The following table collects the calculated maximum atomic spin moment, mean nearest-neighbour distance, density of states near the Fermi level and work function of 14 films with (10-10) faces. The calculations were carried out in VASP at the PBE level.

```
crystal	crystal structure	film	max. spin moment of an atom (μB)	mean nearest-neighbour distance (Å)	DOS within 0.2 eV of the Fermi level (states/eV per atom)	work function (eV)
MnZn3O4(10-10)	–	11 Å, Mn at the surface	4.3	1.96	0.06	3.830
MnCdTe2(10-10)	P-3m1	3.7 Å	4.1	2.87	0.38	4.508
MnNiTe2(10-10)	P-3m1	10.5 Å	3.8	2.66	0.57	4.691
MnSb(10-10)	NiAs type	10.6 Å	3.4	2.72	0.56	4.559
FeGe(10-10)	P6/mmm	10.0 Å	2.1	2.43	0.65	4.378
CoPd(10-10)	R-3m	5.4 Å	2.0	2.48	1.21	4.637
CoPt(10-10)	R-3m	5.5 Å	2.0	2.51	1.29	5.017
CoAg(10-10)	R-3m	5.5 Å	1.8	2.49	1.24	4.412
Co(10-10)	–	11 Å, Co at the surface	1.8	2.45	0.95	4.711
Co4Rh(10-10)	–	11 Å, Rh at the surface	1.8	2.47	1.03	4.851
NiPt(10-10)	R-3m	5.5 Å	0.9	2.54	1.61	5.104
NiPd(10-10)	P-3m1	4.7 Å	0.8	2.48	1.87	5.090
Ni(10-10)	hcp	10.8 Å	0.7	2.45	2.00	4.915
Ti2Nb4C3(10-10)	–	8 Å, Ti at the surface	0.4	2.13	0.88	3.109
```

Crystals with a higher density of states near the Fermi level tend to have a smaller maximum atomic spin moment. Of CoPt(10-10) and Ti2Nb4C3(10-10), it is CoPt(10-10) that has the higher density of states near the Fermi level (1.29 states/eV per atom, against 0.88 states/eV per atom for Ti2Nb4C3(10-10)). Its maximum atomic spin moment, however, is larger: 2.0 μB against 0.4 μB.